### Worked example with crystals of three elements: elastic constant C44 and longitudinal speed of sound

In this example, tblite 0.8.0 and GFN1-xTB were used to calculate the elastic constant C44 and longitudinal speed of sound for 13 crystals of three elements, and the results are collected in the table below.

```
crystal           C44 (GPa)  longitudinal speed of sound (km/s)
Al5As4P (R3m)          25.3                                 5.5
Al4As3P (R3m)          25.8                                 5.6
Ga5In3P8 (P3m1)        26.9                                 5.3
Ga3InP4 (P3m1)         29.6                                 5.5
Al5P4N (R3m)           30.8                                 7.2
Si4Ge5Sn (I-4m2)       39.2                                 5.4
Al4As3P (P-4m2)        40.3                                 5.6
Ti3SeS2 (P-6m2)        44.6                                 5.3
Al5AsP4 (I-4m2)        47.2                                 6.7
Si4PbC5 (R3m)          91.3                                 8.1
Si5SnC6 (P3m1)         96.8                                 9.6
HfTi6C7 (R-3m)        138.7                                 8.2
B2AsN (P-4m2)         185.2                                 9.6
```

The highest elastic constant C44 belongs to B2AsN, at 185.2 GPa. At the other end sits Al5As4P, whose elastic constant C44 of 25.3 GPa is the lowest in the table. Next, compare elastic constant C44 and longitudinal speed of sound. In this table, a higher elastic constant C44 usually goes along with a higher longitudinal speed of sound. Exceptions do occur, such as Ti3SeS2 compared with Al4As3P (R3m). With 44.6 GPa against 25.8 GPa, Ti3SeS2 has the higher elastic constant C44, but its longitudinal speed of sound (5.3 km/s) is lower than that of Al4As3P (R3m) (5.6 km/s). Here is another way to group the data. Taking only the 7 crystals that contain phosphorus, the mean elastic constant C44 is 32.3 GPa. All the others give 99.3 GPa.